Calculated bulk modulus and formation energy of crystals that contain hafnium

The bulk modulus and formation energy of 9 crystals that contain hafnium were computed with PBEsol in Quantum ESPRESSO. The table collects the results.

```json
[
  {"crystal": "Hf3NbC4 (Pm-3m)", "bulk modulus (GPa)": 274, "formation energy (eV/atom)": -0.936},
  {"crystal": "HfNbC2 (P4/mmm)", "bulk modulus (GPa)": 287, "formation energy (eV/atom)": -0.829},
  {"crystal": "HfTi3C4 (P4/mmm)", "bulk modulus (GPa)": 259, "formation energy (eV/atom)": -0.898},
  {"crystal": "ZrHf2B6 (R-3m)", "bulk modulus (GPa)": 260, "formation energy (eV/atom)": -1.085},
  {"crystal": "HfSiC2 (P-4m2)", "bulk modulus (GPa)": 176, "formation energy (eV/atom)": 0.022},
  {"crystal": "Zr2HfTiN4 (P4/mmm)", "bulk modulus (GPa)": 278, "formation energy (eV/atom)": -1.921},
  {"crystal": "HfPd (CsCl type)", "bulk modulus (GPa)": 168, "formation energy (eV/atom)": -0.637},
  {"crystal": "HfTi3H8 (I4/mmm)", "bulk modulus (GPa)": 150, "formation energy (eV/atom)": -0.604},
  {"crystal": "ScHfCo4Si4 (Cmmm)", "bulk modulus (GPa)": 191, "formation energy (eV/atom)": -0.831}
]
```

At 0.022 eV/atom, the formation energy of HfSiC2 is the highest in the set. The formation energy of Zr2HfTiN4 is the lowest, at -1.921 eV/atom. In general, a higher formation energy goes with a lower bulk modulus, with some exceptions. Compare HfNbC2 and ZrHf2B6. The formation energy is -0.829 eV/atom for HfNbC2 and -1.085 eV/atom for ZrHf2B6. The bulk modulus of HfNbC2, 287 GPa, is nevertheless higher than that of ZrHf2B6, 260 GPa.